### Computed bulk modulus, minimum optical phonon frequency and volume per atom for a set of crystals of space group I-42d

We begin with a table of 6 crystals of space group I-42d and their bulk modulus, minimum optical phonon frequency and volume per atom. The values come from calculations with PBE, carried out in the unnamed code.

| crystal | bulk modulus (GPa) | min. optical phonon at Γ (cm⁻¹) | volume per atom (Å³) |
|---|---|---|---|
| Si2PbN4 | 169 | 106.65 | 12.056 |
| In2AsP | 54 | 56.10 | 27.976 |
| Hf2GeN4 | 147 | 72.26 | 13.018 |
| InAgSe2 | 45 | 28.13 | 28.950 |
| GeSn2N4 | 85 | 84.17 | 13.856 |
| InCuSe2 | 53 | 56.80 | 25.424 |

The minimum optical phonon frequency ranges from 28.13 cm⁻¹ for InAgSe2 to 106.65 cm⁻¹ for Si2PbN4. The minimum optical phonon frequency and the volume per atom tend to move in opposite directions: where the minimum optical phonon frequency is higher, the volume per atom is mostly smaller.

We should not read too much into this tendency. For GeSn2N4 the minimum optical phonon frequency is 84.17 cm⁻¹ and for Hf2GeN4 it is 72.26 cm⁻¹, so GeSn2N4 has the higher minimum optical phonon frequency. Its volume per atom, however, is larger, at 13.856 Å³ against 13.018 Å³. The mean minimum optical phonon frequency is 47.01 cm⁻¹ for the 3 crystals that contain indium, and 87.69 cm⁻¹ for those that do not.